# Electron affinity, ionisation energy and minimum direct gap computed for a set of films with (11-20) faces that contain phosphorus

Listed below are 9 films with (11-20) faces that contain phosphorus with their electron affinity, ionisation energy and minimum direct gap, all calculated with PBEsol using Quantum ESPRESSO 7.5. The crystal structures had been relaxed beforehand with a different method, PBE.

\begin{tabular}{lrrrrr}
\hline
crystal & crystal structure & film & electron affinity (eV) & ionisation energy (eV) & minimum direct gap (eV) \\
\hline
Al2AsP(11-20) & R3m & 6.0 Å & 5.2 & 5.459 & 0.30 \\
B2PN(11-20) & R3m & 7.3 Å & 4.9 & 5.073 & 0.78 \\
Al5B5As8P2(11-20) & – & 9 Å, P at the surface & 4.7 & 5.000 & 0.77 \\
B2SbP(11-20) & P3m1 & 6.9 Å & 4.4 & 4.851 & 0.83 \\
InP(11-20) & wurtzite & 14.7 Å & 4.3 & 5.233 & 0.96 \\
Al2PN(11-20) & P3m1 & 7.0 Å & 3.9 & 5.340 & 1.47 \\
GaInP2(11-20) & P3m1 & 8.1 Å & 3.8 & 5.449 & 1.61 \\
Mg2PCl(11-20) & P3m1 & 7.9 Å & 3.6 & 5.026 & 1.47 \\
Li2ZnCdP2(11-20) & R3m & 8.4 Å & 3.2 & 4.239 & 1.04 \\
\hline
\end{tabular}

Crystals with a larger minimum direct gap tend to have a smaller electron affinity. An exception appears when GaInP2(11-20) is compared with Li2ZnCdP2(11-20). With a minimum direct gap of 1.61 eV against 1.04 eV, GaInP2(11-20) has the larger minimum direct gap, while its electron affinity (3.8 eV) is larger than that of Li2ZnCdP2(11-20) (3.2 eV). The largest electron affinity in the table belongs to Al2AsP(11-20), at 5.2 eV, and the smallest to Li2ZnCdP2(11-20), at 3.2 eV.